This memo covers 12 crystals of space group Pm. Their minimum optical phonon frequency and Young's modulus come from PET-OMat-S calculations run in UPET 0.3.1 and are given in the table that follows.

```
crystal      min. optical phonon at Γ (cm⁻¹)  Young's modulus (GPa)
ZrTi3Si4                              159.38                 221.37
Ti3CoSi4                              117.14                 183.54
ZrHfTa2Si4                            112.08                 251.58
ZrHfCN                                 92.05                 392.38
Nb2FeCoS2                              84.63                  96.18
HfCo2NiSi4                             83.22                 146.93
Si3Ge8C                                52.99                 118.63
PdPt2IrSi4                             49.95                 211.71
Ni3Cu2AuSn2                            46.92                  92.30
EuGa2Se2S2                             42.20                  47.96
In8As3N5                               38.41                  83.27
PdPt3Si3Ge                             30.51                 151.93
```

The highest Young's modulus in the table belongs to ZrHfCN, and the lowest Young's modulus belongs to EuGa2Se2S2. The table shows a positive tendency between Young's modulus and minimum optical phonon frequency. A higher Young's modulus mostly comes with a higher minimum optical phonon frequency. When PdPt2IrSi4 and Nb2FeCoS2 are compared, the tendency is reversed: PdPt2IrSi4 has the higher Young's modulus, 211.71 GPa against 96.18 GPa, yet its minimum optical phonon frequency is lower, 49.95 cm⁻¹ against 84.63 cm⁻¹. A second exception is PdPt3Si3Ge, which has a higher Young's modulus than Ni3Cu2AuSn2 (151.93 GPa against 92.30 GPa), yet its minimum optical phonon frequency is lower than that of Ni3Cu2AuSn2 (30.51 cm⁻¹ against 46.92 cm⁻¹). Splitting the table by whether the crystals contain zirconium gives a mean Young's modulus of 288.44 GPa for those 3 crystals and 125.83 GPa for the rest.